Here the calculated change in volume per atom, substitution energy, distance to the site's neighbours and density of states near the Fermi level are shown for 6 point defects in crystals that contain oxygen. The values come from r2SCAN+D3(BJ) calculations carried out in the unnamed code.

<table>
<tr><th>crystal</th><th>crystal structure</th><th>defect</th><th>change in volume (%)</th><th>substitution energy (eV)</th><th>mean distance to neighbours (Å)</th><th>DOS within 0.4 eV of the Fermi level (states/eV per atom)</th></tr>
<tr><td>Ba2IrO4</td><td>I4/mmm</td><td>Se-doped, cell of 35 atoms</td><td>3.9</td><td>3.01</td><td>2.42</td><td>0.5</td></tr>
<tr><td>La2BiO2</td><td>I4/mmm</td><td>S-doped, cell of 25 atoms</td><td>3.6</td><td>4.09</td><td>2.64</td><td>0.2</td></tr>
<tr><td>CsOs2O6</td><td>Fd-3m</td><td>Cl-doped, cell of 36 atoms</td><td>2.4</td><td>0.95</td><td>2.43</td><td>0.5</td></tr>
<tr><td>SnO</td><td>P4/nmm</td><td>P-doped, cell of 32 atoms</td><td>2.4</td><td>5.16</td><td>2.49</td><td>0.1</td></tr>
<tr><td>CdSn5O6</td><td>Pmm2</td><td>F-doped, cell of 24 atoms</td><td>0.9</td><td>-0.67</td><td>2.37</td><td>0.1</td></tr>
<tr><td>CaCu2O3</td><td>Pmmn</td><td>F-doped, cell of 48 atoms</td><td>-0.1</td><td>-0.81</td><td>1.99</td><td>0.3</td></tr>
</table>

Of the crystals in the table, S-doped La2BiO2 has the largest distance to the site's neighbours, at 2.64 Å, and F-doped CaCu2O3 has the smallest, at 1.99 Å. As a general tendency, the substitution energy and the distance to the site's neighbours rise together: crystals whose substitution energy is higher usually have a larger distance to the site's neighbours. One exception is Se-doped Ba2IrO4 compared with Cl-doped CsOs2O6: its substitution energy is higher, 3.01 eV against 0.95 eV, but its distance to the site's neighbours of 2.42 Å is smaller than the 2.43 Å of Cl-doped CsOs2O6.